**Calculated maximum atomic spin moment and volume per atom of crystals that contain germanium**

The table below lists the maximum atomic spin moment and volume per atom of 17 crystals that contain germanium, which I calculated with AM05 in VASP 6.6.1. Keep in mind that some of these crystals exist only on paper, and calculations like these do not show which of them can be made.

| crystal | structure | max. spin moment of an atom (μB) | volume per atom (Å³) |
|---|---|---|---|
| CoGe | CsCl type | 0.616 | 11.919 |
| Mn2CoIrGe2 | P-6m2 | 2.775 | 12.872 |
| Mn2CoRhGe2 | P-6m2 | 2.804 | 12.684 |
| FeGe | P6/mmm | 1.332 | 13.714 |
| VGeSnC | P3m1 | 1.073 | 17.811 |
| CeCu2Ge2 | I4/mmm | 0.394 | 16.794 |
| CoPdGe | P4/nmm | 0.443 | 13.150 |
| MnNiAgGe | F-43m | 3.606 | 13.786 |
| MnPdGe | P-62m | 3.313 | 14.201 |
| MnCo2Ge | Heusler | 2.977 | 11.271 |
| Mn2CoRuGe2 | P-6m2 | 2.544 | 12.537 |
| Mn3Ge | Cu3Au type | 1.652 | 11.564 |
| NiRuGe | P4/nmm | 0.396 | 12.803 |
| TiCoGe | P-62m | 0.001 | 13.271 |
| Mn2ZnCoGe2 | P-6m2 | 2.577 | 12.582 |
| Mn3Ge | P6_3/mmc | 1.425 | 11.453 |
| Mn2NiPd3Ge3 | Amm2 | 3.291 | 13.848 |

Knowing the maximum atomic spin moment of a crystal in this table tells us little about its volume per atom.